The table lists change in volume per atom and distance to the site's neighbours for 11 point defects in crystals that contain sulfur. All values were calculated with PBE+D3(BJ) in Quantum ESPRESSO 7.5.

| crystal | crystal structure | defect | change in volume (%) | mean distance to neighbours (Å) |
|---|---|---|---|---|
| Al2SeS | P-6m2 | Br-doped, cell of 32 atoms | -0.3 | 2.6368 |
| In4Te2SeS | P3m1 | P-doped, cell of 32 atoms | -0.6 | 2.5589 |
| Sn4Te2Se5S | P3m1 | 25% Bi | 0.0 | 2.9957 |
| MgZn4S5 | R3m | 20% I | 11.7 | 2.8908 |
| Cd2SeS | P3m1 | 25% Ga | -1.9 | 2.5090 |
| SnSeS | P6_3mc | 25% Sb, +1.6% biaxial strain in the (0001) plane | 0.2 | 2.7973 |
| Hg4TeSe2S | Amm2 | 25% Cu | -9.3 | 2.4545 |
| Hg3SeS2 | C2 | P-doped, cell of 24 atoms | -1.9 | 2.4253 |
| BeGeS3 | R3m | B-doped, cell of 35 atoms | 0.5 | 2.6380 |
| In2SeS | P-6m2 | 25% Cd | 0.3 | 2.5512 |
| In4Se3S | P3m1 | Br-doped, cell of 32 atoms | 1.6 | 2.8842 |

On the whole, the change in volume per atom follows the distance to the site's neighbours upward. The tendency does not hold for Sn4Te2Se5S with 25% Bi and B-doped BeGeS3. Sn4Te2Se5S with 25% Bi has a larger distance to the site's neighbours (2.9957 Å vs. 2.6380 Å). Its change in volume per atom is nonetheless smaller (0.0 % vs. 0.5 %). Br-doped Al2SeS likewise runs against the tendency when compared with In2SeS with 25% Cd. The distance to the site's neighbours of Br-doped Al2SeS is 2.6368 Å, which is larger than the 2.5512 Å of In2SeS with 25% Cd. Its change in volume per atom, however, is -0.3 % and thus smaller than 0.3 %. MgZn4S5 with 20% I and Br-doped In4Se3S have nearly the same distance to the site's neighbours, 2.8908 Å and 2.8842 Å. Their change in volume per atom differs clearly: 11.7 % against 1.6 %. Averaged over the 3 crystals that contain tellurium, the change in volume per atom is -3.3 %. The remaining crystals give 1.3 %. For the change in volume per atom, Hg4TeSe2S with 25% Cu marks the low end of the table and MgZn4S5 with 20% I the high end.